### Crystals of two elements and their computed densities of states near the Fermi level

We calculated densities of states near the Fermi level for 7 crystals of two elements. The method was PW91, and the program was SIESTA 5.4.2. Before these calculations, the structures had been relaxed with PBE. The mean atomic mass is not a result of the calculations. It follows from the formula.

```
crystal    structure  DOS within 0.2 eV of the Fermi level (states/eV per atom)  mean atomic mass (u)
PdBi2           C2/m                                                      0.386                174.79
ScIr2    cubic Laves                                                      0.658                143.13
Ta2N           P-31m                                                      0.341                125.30
SrIn2       P6_3/mmc                                                      0.171                105.75
Ni3Sn4          C2/m                                                      0.443                 92.99
CoRu            P2/m                                                      1.466                 80.00
ScN        rock salt                                                      0.021                 29.48
```

The mean atomic mass and the density of states near the Fermi level show no clear relation in this table.